For 9 films that contain zirconium we tabulate the minimum direct gap, surface energy, ionisation energy and electron affinity. These are computed results, obtained with PBEsol using the unnamed code.

```
crystal         crystal structure    film  minimum direct gap (eV)  surface energy (J/m²)  ionisation energy (eV)  electron affinity (eV)
ZrHfO4(100)                 I-4m2   8.0 Å                    4.274                    1.0                     6.8                    2.85
ZrHfC2(10-10)                R-3m   3.8 Å                    0.487                    3.0                     3.6                    3.25
Sr2ZrHfO6(100)               I4/m   8.6 Å                    3.727                    1.3                     5.9                    2.21
ZrZnN2(11-20)                P3m1   8.2 Å                    2.189                    1.6                     4.4                    2.32
ZrSiO4(001)                I4_1/a   7.8 Å                    4.217                    1.1                     7.4                    3.30
Sr2ZrTiO6(100)               I4/m   8.4 Å                    2.971                    1.1                     6.1                    3.11
ZrO2(010)                  Pca2_1   5.1 Å                    3.430                    1.6                     7.3                    3.92
ZrSO(100)                  P4/nmm  10.7 Å                    1.424                    1.0                     5.9                    4.45
ZrTiO4(001)                  P2/c  12.7 Å                    2.277                    1.1                     6.1                    3.86
```

The minimum direct gap ranges from 0.487 eV for ZrHfC2(10-10) up to 4.274 eV for ZrHfO4(100). As a general trend, a crystal with a larger minimum direct gap tends to have a higher ionisation energy too. The trend does not hold for Sr2ZrHfO6(100) and Sr2ZrTiO6(100). Although the minimum direct gap of Sr2ZrHfO6(100) is larger (3.727 eV against 2.971 eV), its ionisation energy of 5.9 eV is lower than the 6.1 eV of Sr2ZrTiO6(100).